We ran PBE calculations in the unnamed plane-wave code for 13 crystals with the spinel structure, and the table shows the resulting mean nearest-neighbour distance and band gap.

| crystal | mean nearest-neighbour distance (Å) | band gap (eV) |
|---|---|---|
| AlCd2O4 | 1.9565 | 0.000 |
| AlPt2O4 | 1.9411 | 0.000 |
| CaMn2Se4 | 2.6440 | 0.000 |
| CaNi2Se4 | 2.5322 | 0.000 |
| LiTi2S4 | 2.3770 | 0.000 |
| MnCr2S4 | 2.3943 | 0.372 |
| Zn2SnO4 | 2.0379 | 0.432 |
| Cr2GeO4 | 2.0451 | 0.514 |
| MnRh2O4 | 2.0520 | 0.685 |
| ZnIn2O4 | 2.0974 | 1.189 |
| Al2CdS4 | 2.4581 | 2.466 |
| ZnAl2S4 | 2.3744 | 2.491 |
| MgGa2O4 | 2.0005 | 3.128 |

Among the crystals in the table, CaMn2Se4 has the largest mean nearest-neighbour distance at 2.6440 Å, and AlPt2O4 has the smallest at 1.9411 Å. In this table, mean nearest-neighbour distance and band gap do not appear to be related in any clear way. For MnCr2S4 and ZnAl2S4 the mean nearest-neighbour distance is almost the same (2.3943 Å versus 2.3744 Å), yet the band gap of MnCr2S4 is 0.372 eV and that of ZnAl2S4 is 2.491 eV.